**Elastic constant C13, Young's modulus and longitudinal speed of sound of crystals of space group P4mm that contain copper**

The table lists the elastic constant C13, Young's modulus and longitudinal speed of sound of 12 crystals of space group P4mm that contain copper. All values were calculated with PET-OMat-S in UPET 0.3.1.

| crystal | C13 (GPa) | Young's modulus (GPa) | longitudinal speed of sound (km/s) |
|---|---|---|---|
| CoNiCu2 | 138.35 | 183 | 5.37 |
| TaAlCu2 | 133.39 | 148 | 4.73 |
| Co3Cu3Pt2 | 142.31 | 193 | 4.64 |
| TiVMnCu | 138.89 | 124 | 5.63 |
| MnZnAlCu | 103.01 | 146 | 5.38 |
| AlCuIrRu | 182.37 | 208 | 5.04 |
| NbAlNiCu | 136.78 | 177 | 5.80 |
| Al3CoNiCu | 121.19 | 181 | 6.35 |
| Cu3TeSe | 51.27 | 65 | 3.75 |
| NbAlCuRh | 138.91 | 206 | 5.76 |
| Ti2CuRh | 124.44 | 150 | 5.46 |
| Al2CuPt | 102.26 | 81 | 4.30 |

The elastic constant C13 ranges from 51.27 GPa for Cu3TeSe to 182.37 GPa for AlCuIrRu. When the crystals are compared, a higher elastic constant C13 is usually matched by a higher Young's modulus. Against this tendency, the Young's modulus of TiVMnCu (124 GPa) is lower than that of Al3CoNiCu (181 GPa), although TiVMnCu has a higher elastic constant C13 (138.89 GPa against 121.19 GPa).